Survey of ionisation energy and minimum direct gap across films that contain strontium

Below are 7 films that contain strontium. For each, the ionisation energy and minimum direct gap were calculated with r2SCAN+D4, using VASP. The structures used here come from an earlier relaxation with PBEsol.

| crystal | crystal structure | film | ionisation energy (eV) | minimum direct gap (eV) |
|---|---|---|---|---|
| Sr2MgH6(10-10) | P-3m1 | 18.7 Å | 3.02 | 2.246 |
| Sr2CN2Cl2(010) | C2/m | 4.2 Å | 5.40 | 3.849 |
| SrTe(110) | rock salt | 18.7 Å | 4.31 | 1.806 |
| Sr4H7Br(001) | – | 14 Å, Br at the surface | 6.20 | 3.977 |
| Sr4H7Cl(001) | – | 14 Å, Cl at the surface | 5.85 | 4.000 |
| Sr4H7F(001) | – | 14 Å, F at the surface | 4.31 | 3.558 |
| SrZn2Sb2(10-11) | P-3m1 | 13.8 Å | 4.35 | 0.681 |

A trend is visible. Crystals with a larger minimum direct gap mostly show a higher ionisation energy. Sr2MgH6(10-10) is an exception. Its minimum direct gap is larger than that of SrZn2Sb2(10-11) (2.246 eV against 0.681 eV). Yet its ionisation energy, 3.02 eV, is lower than that of SrZn2Sb2(10-11), 4.35 eV. Consider the 4 crystals that contain hydrogen. Their mean minimum direct gap is 3.445 eV. The remaining crystals average 2.112 eV.